Calculated longitudinal speed of sound, Debye temperature and lattice parameter c of crystals of space group Immm that contain molybdenum

The table below lists the longitudinal speed of sound, Debye temperature and lattice parameter c of 6 crystals of space group Immm that contain molybdenum, all of which were calculated with PBEsol in VASP 6.6.1.

| crystal | longitudinal speed of sound (km/s) | elastic Debye temperature (K) | c (Å) |
|---|---|---|---|
| Pt2Mo | 5.3 | 396.6 | 8.262 |
| Ag2Mo | 4.5 | 255.9 | 8.522 |
| VMo3 | 6.6 | 469.6 | 8.730 |
| Ta2WMo | 4.8 | 302.3 | 8.955 |
| NbMo3 | 6.4 | 443.4 | 8.955 |
| WMo3Si8 | 8.1 | 711.3 | 9.038 |

Among these crystals, WMo3Si8 has the highest longitudinal speed of sound, at 8.1 km/s, while Ag2Mo has the lowest, at 4.5 km/s. Sorting the crystals by Debye temperature gives exactly the same order as sorting them by longitudinal speed of sound, with no exception.